**Data on elastic constant C33, elastic constant C12 and volume per atom for crystals that contain selenium**

The table lists the elastic constant C33, elastic constant C12 and volume per atom of 16 crystals that contain selenium, calculated with MACE-MPA-0+D3(BJ) in MACE. Mean atomic masses follow from the composition and are not outputs of the calculations.

```
crystal      structure  mean atomic mass (u)  C33 (GPa)  C12 (GPa)  volume per atom (Å³)
ZnBe3Se3S          R3m                 45.17      168.2       56.2                 17.67
Cu2HgSiSe4         I-4                 83.96       76.0       56.7                 22.49
NaLiTaNbSe6         R3                 77.76       75.8       32.8                 22.55
Zr2SeS3          P-3m1                 59.60       44.3       27.2                 22.78
Hf3Se5S           P31m                106.93       45.4       16.5                 23.43
MgZn3CdSe5         R3m                 72.77      100.1       41.5                 24.60
Al8Te2Se3S3       P3m1                 50.26       28.5       20.8                 24.94
ZrSn3Se8         P-3m1                 89.93       25.9       27.5                 25.48
InSbSe3            R3m                 94.70       48.4       42.0                 25.55
MgCdSeS            R3m                 61.94       80.8       44.1                 25.66
Lu2GaInSe6       P-6m2                100.83       72.7       67.6                 26.28
CdHgSeS           P3m1                106.01       80.6       44.6                 27.44
CdHgSeS            R3m                106.01       73.1       41.8                 27.47
In4Se3S            R3m                 91.03       42.5       26.4                 29.45
In4TeSe2S          R3m                 97.11       28.5       20.2                 30.38
MgCd4Te2Se3        R3m                 96.61       66.4       33.5                 30.83
```

A higher elastic constant C33 mostly goes with a higher elastic constant C12. MgZn3CdSe5 departs from this trend: its elastic constant C33 of 100.1 GPa exceeds the 72.7 GPa of Lu2GaInSe6, yet its elastic constant C12 of 41.5 GPa is lower than the 67.6 GPa of Lu2GaInSe6. The 3 crystals that contain tellurium have a mean elastic constant C12 of 24.8 GPa, the others one of 40.4 GPa. A nearly equal elastic constant C33 does not imply a similar elastic constant C12: Cu2HgSiSe4 and NaLiTaNbSe6 show 76.0 GPa and 75.8 GPa, but 56.7 GPa and 32.8 GPa.